Work function, mean nearest-neighbour distance, band gap and surface energy of films that contain indium

The data set contains 16 films that contain indium. For each, the work function, mean nearest-neighbour distance, band gap and surface energy were calculated with PBE, using VASP 6.6.1.

| crystal | crystal structure | film | work function (eV) | mean nearest-neighbour distance (Å) | band gap (eV) | surface energy (J/m²) |
|---|---|---|---|---|---|---|
| GaInTe2(11-20) | R-3m | 6.4 Å | 4.384 | 2.8474 | 0.00 | 0.3 |
| InTl(10-10) | R-3m | 4.0 Å | 3.750 | 3.1295 | 0.00 | 0.3 |
| GaInSbAs(010) | Pmm2 | 19.8 Å | 4.442 | 2.6445 | 0.00 | 0.4 |
| InP(110) | rock salt | 3.9 Å | 4.648 | 2.5470 | 0.00 | 0.4 |
| InAs(010) | rock salt | 10.2 Å | 4.519 | 2.8031 | 0.00 | 0.5 |
| In4NiAg(100) | I422 | 10.2 Å | 3.822 | 2.7106 | 0.00 | 0.5 |
| InAg(100) | C2/m | 7.2 Å | 4.138 | 2.9865 | 0.00 | 0.5 |
| In3NiAg(11-20) | P3m1 | 4.6 Å | 4.116 | 2.7163 | 0.00 | 0.6 |
| Mg5In(10-10) | P-62m | 4.8 Å | 3.575 | 3.1175 | 0.00 | 0.7 |
| GaInPt(110) | half-Heusler | 4.4 Å | 4.063 | 2.5841 | 0.00 | 0.7 |
| Al5In(010) | C2/m | 9.1 Å | 3.966 | 2.8349 | 0.00 | 0.9 |
| InNiCu(11-20) | P3m1 | 4.2 Å | 3.978 | 2.5744 | 0.00 | 0.9 |
| InN(110) | rock salt | 10.0 Å | 4.454 | 2.2692 | 0.00 | 1.4 |
| GaInN2(11-20) | R-3m | 4.8 Å | 4.701 | 2.1574 | 0.00 | 1.5 |
| Sc3In2N5(100) | C2/m | 9.3 Å | 5.069 | 2.1724 | 0.00 | 2.1 |
| ScGaInN3(100) | P2_1/m | 11.1 Å | 5.019 | 2.1075 | 0.00 | 2.3 |

As a tendency, the mean nearest-neighbour distance is smaller for crystals whose surface energy is higher. The tendency does not hold for Al5In(010) and InP(110). Although the surface energy of Al5In(010) is higher (0.9 J/m² compared with 0.4 J/m²), its mean nearest-neighbour distance, 2.8349 Å, is larger than that of InP(110), 2.5470 Å. Of the crystals listed, 4 contain nitrogen. Their mean surface energy is 1.8 J/m², against 0.6 J/m² for the remainder.